Table of volume per atom and density for crystals of space group Pm that contain sulfur

The following table covers 17 crystals of space group Pm that contain sulfur. The volume per atom and density given there were calculated in VASP with PBE+D3(BJ).

```
crystal        volume per atom (Å³)  density (g/cm³)
Bi2Sb6Te6Se5S                  29.1              6.7
ReWTeSeS2                      19.4              9.1
TiMo3Se4S4                     18.7              5.8
Re4Te2Se3S3                    19.6              9.4
NbMoSe2S2                      19.1              6.0
VReTe2S2                       20.2              7.6
Nb4Se7S                        21.0              6.3
NbMo3Se2S6                     18.2              5.6
Bi4Sb4Te5Se6S                  29.2              7.0
Ta4Se5S3                       20.7              8.1
Sn4TeSe6S                      26.1              5.9
WMoSe2S2                       18.6              7.5
Zr2TeSeS2                      24.4              5.1
W2SeS3                         18.1              8.3
Zr2Sn2Se3S5                    23.5              4.8
Ta3ReTe4S4                     21.6              8.8
ZrTaW2Se6S2                    20.6              7.9
```

There is no evident connection between the density and the volume per atom among these crystals. The density of a crystal equals its mean atomic mass over its volume per atom. If the mass is given in u and the volume in Å³, a factor of 1.6605 converts the quotient to g/cm³.

For NbMoSe2S2 and Sn4TeSe6S, the density hardly differs (6.0 g/cm³ against 5.9 g/cm³), while the volume per atom differs clearly (19.1 Å³ against 26.1 Å³). Taking separately the 4 crystals that contain molybdenum, I find a mean volume per atom of 18.6 Å³, compared with 22.6 Å³ for the other crystals. The volume per atom ranges from 18.1 Å³ for W2SeS3 to 29.2 Å³ for Bi4Sb4Te5Se6S.